# Calculated layer spacing and mean nearest-neighbour distance of sheets that contain scandium

The following layer spacing and mean nearest-neighbour distance of 8 sheets that contain scandium come from calculations I ran in the unnamed code with rVV10.

```
crystal                    form  layer spacing (Å)  mean nearest-neighbour distance (Å)
ScSiSe3                2 layers             6.6655                                2.402
ScGe2SbS5   parallel, S over Sc            15.5487                                2.673
Sc2TeSe2               3 layers             9.6533                                2.725
Sc2Ge2Se5              2 layers            16.0770                                2.755
Sc4Te5Se               2 layers            10.1452                                2.824
ScInTe3                2 layers            10.8863                                2.858
ScSbTe2Se              3 layers            10.0324                                2.892
ScBiSb2Te6             3 layers            10.3672                                3.003
```

The mean nearest-neighbour distance ranges from 2.402 Å for ScSiSe3 to 3.003 Å for ScBiSb2Te6. The mean nearest-neighbour distance and the layer spacing do not follow each other in any clear way here.